The table below lists the mean nearest-neighbour distance, longitudinal speed of sound, transverse speed of sound and Young's modulus of 12 crystals that contain sodium. All values were calculated with PBEsol in the unnamed plane-wave code.

```
crystal,mean nearest-neighbour distance (Å),longitudinal speed of sound (km/s),transverse speed of sound (km/s),Young's modulus (GPa)
NaGa2AgTe4 (I-4),2.686,3.0,1.258,23
K2Na3I5 (I4/mmm),3.207,2.6,1.453,19
NaIn2 (P6_3/mmc),3.044,2.8,1.468,31
Na2Ag7P3 (C2/m),2.429,3.0,1.482,26
NaAlS2 (I-42d),2.386,4.9,2.355,32
NaLi2Lu3Rh3Sb3 (Imm2),2.801,4.3,2.360,139
Na2Mg2SbP (Cm),2.708,4.1,2.373,34
NaLi3Cu4O4 (Imm2),1.889,5.0,2.683,76
K2Na3F5 (I4/mmm),2.324,5.1,2.908,56
NaMgBO3 (C2/c),1.684,7.0,3.383,91
Na2LiSc3N3Cl3 (Cm),2.326,6.3,3.653,101
Na2La2Si3O10 (I4/mmm),1.896,7.3,4.162,226
```

As a rule, crystals with a larger mean nearest-neighbour distance have a lower longitudinal speed of sound, though the tendency is not strict. One exception is NaLi2Lu3Rh3Sb3. Its mean nearest-neighbour distance is larger than that of Na2Ag7P3 (2.801 Å against 2.429 Å), yet its longitudinal speed of sound is higher (4.3 km/s against 3.0 km/s). Among these crystals the mean nearest-neighbour distance is largest for K2Na3I5 and smallest for NaMgBO3, with values of 3.207 Å and 1.684 Å.